The following table holds the distance to the site's neighbours, change in volume per atom and density of states near the Fermi level of 9 point defects in crystals that contain oxygen. All values come from calculations with r2SCAN in the unnamed plane-wave code.

| crystal | crystal structure | defect | mean distance to neighbours (Å) | change in volume (%) | DOS within 0.4 eV of the Fermi level (states/eV per atom) |
|---|---|---|---|---|---|
| CaCu2O3 | Pmmn | F-doped, cell of 48 atoms | 2.000 | 0.054 | 0.30 |
| Ti4O5 | I4/m | 6.25% Cd | 2.213 | 2.586 | 0.39 |
| Sr3NbAl2O9 | P-3m1 | 11.1% La | 2.698 | -0.019 | 0.31 |
| RuO3 | P6_322 | P-doped, cell of 24 atoms | 1.588 | 4.169 | 0.48 |
| VO2 | rutile | 12.5% F | 2.105 | 2.721 | 0.36 |
| NbO | Pm-3m | S-doped, cell of 24 atoms | 2.315 | 4.117 | 0.38 |
| RuO2 | Pa-3 | 25% Bi | 2.349 | 13.485 | 0.57 |
| Cu4O3 | I4_1/amd | 8.33% N | 1.865 | -0.481 | 0.24 |
| Nb4O5 | P4_2/nmc | Ti-doped, cell of 36 atoms | 2.052 | -0.379 | 0.33 |

The density of states near the Fermi level and the change in volume per atom tend to move together: where the density of states near the Fermi level is higher, the change in volume per atom is usually larger too. A comparison of Ti-doped Nb4O5 and F-doped CaCu2O3 runs against this tendency. Ti-doped Nb4O5 has the higher density of states near the Fermi level of the two (0.33 states/eV per atom against 0.30 states/eV per atom), while its change in volume per atom (-0.379 %) is smaller than that of F-doped CaCu2O3 (0.054 %). RuO2 with 25% Bi gives the largest change in volume per atom, 13.485 %. At the other end, Cu4O3 with 8.33% N gives -0.481 %.